**Calculated surface energy and mean nearest-neighbour distance for films that contain aluminium**

This page collects the calculated surface energy and mean nearest-neighbour distance of 16 films that contain aluminium, obtained with PET-OMAD-S in UPET.

\begin{tabular}{lrrrr}
\hline
crystal & crystal structure & film & surface energy (J/m²) & mean nearest-neighbour distance (Å) \\
\hline
AlAu(010) & P2\_1/m & 3.5 Å & 1.12 & 2.4556 \\
AlSnBrN2(100) & I-4m2 & 3.7 Å & 0.36 & 1.9397 \\
AlTlAsP(11-20) & P3m1 & 10.3 Å & 0.44 & 2.4491 \\
Al2GaP3(010) & Imm2 & 5.8 Å & 1.09 & 2.3372 \\
Al2PN(10-10) & R-3m & 5.5 Å & 0.79 & 1.9671 \\
Al5SbAs3P(010) & Cm & 4.1 Å & 0.66 & 2.3927 \\
AlIn4As5(11-20) & R3m & 4.3 Å & 0.49 & 2.5449 \\
Al4RuOs(110) & C2/m & 11.8 Å & 2.34 & 2.5461 \\
AlGa2In2As5(100) & Imm2 & 4.1 Å & 0.53 & 2.4593 \\
ScAlN2(11-20) & P3m1 & 8.4 Å & 1.52 & 1.9016 \\
AlAs(10-10) & wurtzite & 6.9 Å & 0.69 & 2.4067 \\
GaAlP2(11-20) & R3m & 11.7 Å & 0.95 & 2.3376 \\
BaAl2Si2(010) & Pnma & 8.5 Å & 0.84 & 2.6166 \\
Al2InSb3(010) & Imm2 & 20.2 Å & 0.59 & 2.6809 \\
Al2Ga2InAs5(010) & Cm & 4.1 Å & 0.58 & 2.4304 \\
Ga3AlAs4(11-20) & P3m1 & 8.0 Å & 0.62 & 2.4278 \\
\hline
\end{tabular}

Across these crystals, surface energy and mean nearest-neighbour distance do not follow each other in any clear way. The mean nearest-neighbour distance ranges from 1.9016 Å for ScAlN2(11-20) to 2.6809 Å for Al2InSb3(010).